The density, formation energy and lattice parameter a of crystals with the Heusler structure

The entries of the following table give the density, formation energy and lattice parameter a of 15 crystals with the Heusler structure, as computed with MACE-MPA-0 in MACE 0.3.16.

\begin{tabular}{lrrr}
\hline
crystal & density (g/cm³) & formation energy (eV/atom) & a (Å) \\
\hline
FeNi2Ir & 12.173 & 0.12 & 5.84 \\
HfNi2Sn & 11.189 & -0.50 & 6.27 \\
AlFe2W & 10.779 & -0.21 & 5.84 \\
LiGa2Ir & 10.065 & -0.51 & 6.07 \\
FeRu2Si & 9.166 & -0.36 & 5.92 \\
MnPd2As & 9.132 & -0.24 & 6.29 \\
LiGa2Au & 8.636 & -0.32 & 6.42 \\
GaCoCu2 & 8.623 & 0.05 & 5.82 \\
ZrCu2Ag & 8.420 & -0.08 & 6.36 \\
BeGaCo2 & 7.824 & -0.30 & 5.51 \\
ScInCu2 & 7.140 & -0.32 & 6.44 \\
Lu2MgAl & 7.064 & -0.24 & 7.23 \\
BeCo2Si & 6.719 & -0.60 & 5.35 \\
Mg2ZnPd & 5.472 & -0.43 & 6.44 \\
TiAl2Ni & 4.840 & -0.34 & 6.04 \\
\hline
\end{tabular}

Within this set, the density of a crystal gives little indication of its formation energy. For the 3 crystals that contain iron, the density averages 10.706 g/cm³. The remaining entries average 7.927 g/cm³. For LiGa2Au and GaCoCu2, the density takes almost the same value (8.636 g/cm³ and 8.623 g/cm³), whereas the formation energy clearly does not (-0.32 eV/atom and 0.05 eV/atom). The two ends of the range in density are marked by FeNi2Ir, with 12.173 g/cm³, and by TiAl2Ni, with 4.840 g/cm³.